### Single layers that contain tellurium: maximum atomic spin moment and density of states near the Fermi level

For 9 single layers that contain tellurium, we calculated the maximum atomic spin moment and density of states near the Fermi level with PBE, using GPAW. The results are collected in the table below. The crystal structures were relaxed beforehand with PBEsol, a different method from the one used for these values.

```
crystal	max. spin moment of an atom (μB)	DOS within 0.2 eV of the Fermi level (states/eV per atom)
CrWSn2Te6	2.74	0.75
MnFeTe2	2.01	0.61
MoGeTe3	2.01	0.52
NbVTe4	1.05	0.51
HfVTe2Se2	1.37	0.48
CrWGe2Te6	2.79	0.46
VFeTe2S2	0.41	0.42
CoBi2Te4	0.81	0.38
VTeSe	0.87	0.30
```

At the top of the range in density of states near the Fermi level sits CrWSn2Te6 with 0.75 states/eV per atom, and at the bottom VTeSe with 0.30 states/eV per atom. As a rule, the density of states near the Fermi level tends to be higher where the maximum atomic spin moment is larger. Against the tendency, the density of states near the Fermi level of CrWGe2Te6 is lower than that of MnFeTe2 (0.46 states/eV per atom against 0.61 states/eV per atom), even though CrWGe2Te6 has the larger maximum atomic spin moment (2.79 μB against 2.01 μB). If we take only the 4 crystals that contain vanadium, the mean density of states near the Fermi level is 0.43 states/eV per atom, compared with 0.54 states/eV per atom for the remaining ones.